Here we look at 8 crystals of space group I-42d that contain selenium. Their minimum optical phonon frequency, maximum zone-centre phonon frequency without LO shift, lattice parameter c and effective electron mass were calculated with r2SCAN, using the unnamed code, and are given in the table.

```json
[
  {"crystal": "AlAuSe2", "min. optical phonon at Γ (cm⁻¹)": -29, "max. phonon at Γ, no LO shift (cm⁻¹)": 350, "c (Å)": 11.1415, "electron mass (mₑ)": 0.09},
  {"crystal": "ScAgSe2", "min. optical phonon at Γ (cm⁻¹)": 23, "max. phonon at Γ, no LO shift (cm⁻¹)": 281, "c (Å)": 12.0956, "electron mass (mₑ)": 1.05},
  {"crystal": "AgBSe2", "min. optical phonon at Γ (cm⁻¹)": 27, "max. phonon at Γ, no LO shift (cm⁻¹)": 578, "c (Å)": 9.1284, "electron mass (mₑ)": 0.22},
  {"crystal": "ScCuSe2", "min. optical phonon at Γ (cm⁻¹)": 51, "max. phonon at Γ, no LO shift (cm⁻¹)": 285, "c (Å)": 11.8085, "electron mass (mₑ)": 1.09},
  {"crystal": "GeSe2", "min. optical phonon at Γ (cm⁻¹)": 58, "max. phonon at Γ, no LO shift (cm⁻¹)": 294, "c (Å)": 9.5338, "electron mass (mₑ)": 0.66},
  {"crystal": "Zn2TeSe", "min. optical phonon at Γ (cm⁻¹)": 64, "max. phonon at Γ, no LO shift (cm⁻¹)": 209, "c (Å)": 11.7711, "electron mass (mₑ)": 0.12},
  {"crystal": "LiGaSe2", "min. optical phonon at Γ (cm⁻¹)": 76, "max. phonon at Γ, no LO shift (cm⁻¹)": 340, "c (Å)": 10.8320, "electron mass (mₑ)": 0.28},
  {"crystal": "Al2GeSe", "min. optical phonon at Γ (cm⁻¹)": 94, "max. phonon at Γ, no LO shift (cm⁻¹)": 395, "c (Å)": 11.5772, "electron mass (mₑ)": 0.34}
]
```

In general, the lattice parameter c goes down as the maximum zone-centre phonon frequency without LO shift goes up, although not in every case. Al2GeSe and GeSe2 depart from this pattern. The maximum zone-centre phonon frequency without LO shift is higher for Al2GeSe (395 cm⁻¹) than for GeSe2 (294 cm⁻¹), yet the lattice parameter c of Al2GeSe, at 11.5772 Å, is larger than the 9.5338 Å found for GeSe2. The lattice parameter c ranges from 9.1284 Å for AgBSe2 up to 12.0956 Å for ScAgSe2.

The phonon table uses negative numbers for imaginary frequencies. Where one of these shows up, the structure is not stable in this form.